Runs in the unnamed plane-wave code with r2SCAN gave the density and longitudinal speed of sound of the 6 crystals of space group Cmc2_1 that contain nitrogen listed in the table. The mean atomic mass in the table was not calculated in these runs. It follows from the formula.

```
crystal,mean atomic mass (u),density (g/cm³),longitudinal speed of sound (km/s)
Ti2N2O,27.9,2.84,7.0
Al2GaN3,27.6,4.28,9.4
Si2N2O,20.0,2.80,9.8
Ge2N2O,37.9,4.55,6.2
ZrHf2AlN,97.8,9.60,5.5
Al2InN3,35.1,4.92,8.1
```

- Crystals with a higher longitudinal speed of sound mostly had a lower mean atomic mass.
- One case ran the other way: Al2InN3, with the higher longitudinal speed of sound (8.1 km/s against 7.0 km/s for Ti2N2O), had a mean atomic mass of 35.1 u, higher than the 27.9 u of Ti2N2O.
- At the top of the range for longitudinal speed of sound stood Si2N2O with 9.8 km/s, and at the bottom stood ZrHf2AlN with 5.5 km/s.